### Distance to the site's neighbours and change in volume per atom for a set of point defects in crystals that contain selenium

Calculations with GPAW at the PBE+D3(BJ) level furnish the distance to the site's neighbours and change in volume per atom of the 10 point defects in crystals that contain selenium collected in the following table.

```
crystal,crystal structure,defect,mean distance to neighbours (Å),change in volume (%)
TiSn3Se4S4,P3m1,"Al-doped, cell of 36 atoms",2.5601,-2.3
TaMoSe2S2,P3m1,"Cl-doped, cell of 24 atoms",2.4818,-1.6
MoSeS,R3m,25% Cl,2.4927,-1.4
Ga3InSe4,Cm,16.7% Si,2.4498,-1.0
W2Mo2Te3Se5,P3m1,"V-doped, cell of 36 atoms",2.5686,-0.4
WMoSe2S2,P-3m1,"Ta-doped, cell of 36 atoms",2.4995,0.0
HfSeS,P3m1,"Te-doped, cell of 36 atoms",2.8628,0.9
W2Mo2Se5S3,P3m1,"Sc-doped, cell of 36 atoms",2.5964,1.3
In2SeS,P3m1,25% Bi,2.9891,1.5
ZrSn3Se8,P-3m1,12.5% I,3.0634,7.8
```

A larger change in volume per atom tends to accompany a larger distance to the site's neighbours in this table. Compare Ga3InSe4 with 16.7% Si with Al-doped TiSn3Se4S4: the change in volume per atom is larger for Ga3InSe4 with 16.7% Si (-1.0 %, against -2.3 %), whereas the distance to the site's neighbours is smaller (2.4498 Å, against 2.5601 Å). Averaged over the 5 crystals that contain molybdenum, the distance to the site's neighbours is 2.5278 Å, compared with 2.7850 Å for the others. The distance to the site's neighbours is largest for ZrSn3Se8 with 12.5% I, with 3.0634 Å, and smallest for Ga3InSe4 with 16.7% Si, with 2.4498 Å.